The following 18 crystals that contain silicon were calculated with PBE in FLEUR, and the table gives their Fermi velocities. Structures were taken from a prior relaxation with PBEsol. The mean atomic mass is not a calculated quantity. It follows directly from the chemical formula.

```
crystal     structure  mean Fermi velocity (×10⁵ m/s)  mean atomic mass (u)
NiSi2          I4/mmm                            6.26                    38
HfSi             Cmmm                            5.28                   103
Fe3Si      Cu3Au type                            2.25                    49
TiVSi    half-Heusler                            3.28                    42
BaSi             Cmcm                            3.27                    83
OsSi         P6_3/mmc                            2.65                   109
WMoSiB           P3m1                            3.61                    80
MoSiC            I4mm                            4.77                    45
Si2Sn          P6/mmm                           11.07                    58
SiPbSb2           R3m                            6.37                   120
Pd2Si    antifluorite                            5.62                    80
TiMoSi2          Pmm2                            5.14                    50
TaSi             Cmmm                            8.37                   105
CaSi2            R-3m                            4.05                    32
ZrVSiGe          Pmm2                            3.10                    61
NiMoSi2        P4/mmm                            5.11                    53
TiSi        NiAs type                            3.01                    38
HgSiBi2          P3m1                            4.54                   162
```

At the upper end of the Fermi velocity range is Si2Sn with 11.07 ×10⁵ m/s. At the lower end is Fe3Si with 2.25 ×10⁵ m/s. Sorting the crystals by mean atomic mass gives no systematic ordering of the Fermi velocity.